## Table of maximum gap near the Fermi level and substitution energy for lead-doped crystals

This table gives calculated maximum gap near the Fermi level and substitution energy for 11 lead-doped crystals. The calculations used PBEsol and were run in Quantum ESPRESSO.

| crystal | crystal structure | defect | max. gap near the Fermi level (eV) | substitution energy (eV) |
|---|---|---|---|---|
| Ba2ZrTiO6 | Fm-3m | Pb-doped, cell of 40 atoms | 2.398 | 4.3 |
| LiAlO2 | R-3m | Pb-doped, +1% biaxial strain in the (0001) plane, cell of 52 atoms | 3.144 | 9.1 |
| Ga4SnO8 | C2/m | Pb-doped, cell of 26 atoms | 0.880 | 3.9 |
| ScAlGa2N4 | Pm | Pb-doped, cell of 32 atoms | 1.520 | 6.0 |
| Ag3AsS3 | R3c | Pb-doped, cell of 28 atoms | 0.740 | -0.1 |
| Li2O | antifluorite | Pb-doped, cell of 24 atoms | 2.021 | 6.7 |
| AlGaIn2O6 | P-6m2 | Pb-doped, cell of 30 atoms | 0.849 | 2.6 |
| LaCuSeO | P4/nmm | Pb-doped, cell of 32 atoms | 1.707 | 5.6 |
| Ag2O | Cmme | Pb-doped, +1.6% biaxial strain in the (110) plane, cell of 24 atoms | 0.546 | -0.5 |
| AlGa2In2P5 | R3m | Pb-doped, cell of 30 atoms | 0.667 | 1.7 |
| Al2AsP | R3m | Pb-doped, +0.5% biaxial strain in the (0001) plane, cell of 28 atoms | 1.112 | 2.3 |

Crystals with a higher substitution energy generally have a larger maximum gap near the Fermi level as well. The tendency does not hold for Pb-doped ScAlGa2N4 and Pb-doped Ba2ZrTiO6: Pb-doped ScAlGa2N4 has the higher substitution energy of the two, 6.0 eV against 4.3 eV, but its maximum gap near the Fermi level, 1.520 eV, is smaller than that of Pb-doped Ba2ZrTiO6, 2.398 eV.

All defects considered are neutral. Their energies are given for atoms exchanged with the pure elements.